The table below collects the effective electron mass and band gap for 6 crystals that contain zinc, computed with PBEsol in PySCF. One thing to keep in mind is that the structures were relaxed beforehand with a different method, r2SCAN. Keep in mind that the mean atomic mass is not an output of the calculations, because the formula fixes it.

| crystal | structure | electron mass (mₑ) | mean atomic mass (u) | band gap (eV) |
|---|---|---|---|---|
| ZnCdSeS | P3m1 | 0.09 | 72.21 | 0.6 |
| CsZnP | P-6m2 | 0.17 | 76.42 | 0.6 |
| ZnPbSeS | P3m1 | 0.62 | 95.90 | 0.5 |
| TiZnN2 | P3m1 | 1.54 | 35.32 | 1.0 |
| KZnF3 | cubic perovskite | 0.43 | 32.29 | 3.6 |
| CsZnSb | P-6m2 | 0.04 | 106.68 | 0.3 |

Of all the crystals here, KZnF3 gives the largest band gap, 3.6 eV, and CsZnSb the smallest band gap, 0.3 eV. There's a trend here: go to a larger band gap and the mean atomic mass tends to be lower.